The table summarizes MACE-MPA-0 results from MACE for the Poisson's ratio, elastic constant C11, mean nearest-neighbour distance and bulk modulus of 11 crystals of space group Fm-3m.

| crystal | Poisson's ratio | C11 (GPa) | mean nearest-neighbour distance (Å) | bulk modulus (GPa) |
|---|---|---|---|---|
| AcLa7 | 0.21 | 35.9 | 3.770 | 22.8 |
| Mg7Zr | 0.29 | 52.3 | 3.185 | 42.1 |
| GaPt7 | 0.38 | 290.6 | 2.796 | 236.7 |
| Ni7Au | 0.31 | 257.2 | 2.557 | 191.2 |
| Ba2YNbO6 | 0.28 | 245.3 | 2.249 | 132.6 |
| SrCaSn2O6 | 0.26 | 282.5 | 2.214 | 145.7 |
| Sr2RuSnO6 | 0.29 | 257.0 | 2.182 | 144.9 |
| HfTiPb2O6 | 0.39 | 294.5 | 2.170 | 173.4 |
| Ca2HfGeO6 | 0.33 | 315.1 | 2.083 | 171.3 |
| ZrCoF6 | 0.35 | 163.7 | 2.044 | 81.7 |
| Na2PtH6 | 0.26 | 56.5 | 1.863 | 34.4 |

There is a general trend for the bulk modulus to be higher where the elastic constant C11 is higher. Still, there are departures from the trend, such as Ca2HfGeO6 and GaPt7. Here Ca2HfGeO6 has the higher elastic constant C11, at 315.1 GPa against 290.6 GPa, while its bulk modulus is lower, at 171.3 GPa against 236.7 GPa. The highest bulk modulus in the table belongs to GaPt7 (236.7 GPa), and the lowest to AcLa7 (22.8 GPa).

Not all of these crystals need be possible to make, and calculations of this kind cannot settle the question. Some exist only on paper.